The table below lists maximum zone-centre phonon frequency without LO shift, density and minimum optical phonon frequency for 8 crystals of space group P2_1/m, calculated with PET-OMat-S in UPET 0.3.1.

```
crystal     max. phonon at Γ, no LO shift (cm⁻¹)  density (g/cm³)  min. optical phonon at Γ (cm⁻¹)
Hf2GeN4                                   848.52             7.73                          -131.21
WMo3                                      281.44            12.05                          -101.69
VPt2Si                                    389.64            12.78                            66.14
CoPtSiGe                                  360.37            10.30                            83.38
TiTaCo2Si2                                432.78             8.46                           105.92
TiNbCo2Si2                                429.49             6.57                           134.71
TiVCo2Si2                                 440.48             6.03                           134.80
TiVSi4                                    446.62             4.26                           168.78
```

The highest minimum optical phonon frequency in the table is that of TiVSi4, at 168.78 cm⁻¹, and the lowest is that of Hf2GeN4, at -131.21 cm⁻¹. As a tendency, the crystals whose density is higher show a lower minimum optical phonon frequency. Against the tendency, VPt2Si shows a higher density than Hf2GeN4 (12.78 g/cm³ against 7.73 g/cm³) together with a higher minimum optical phonon frequency (66.14 cm⁻¹ against -131.21 cm⁻¹). For the 4 entries that contain titanium, the mean minimum optical phonon frequency comes to 136.05 cm⁻¹. The rest of the table averages -20.85 cm⁻¹. The minimum optical phonon frequency drops at each step of the series TiVCo2Si2 134.80 cm⁻¹, TiNbCo2Si2 134.71 cm⁻¹, TiTaCo2Si2 105.92 cm⁻¹, in which one element descends its group. Negative entries in the phonon frequency table are to be read as imaginary frequencies, and each one shows that the structure, as given, is not stable.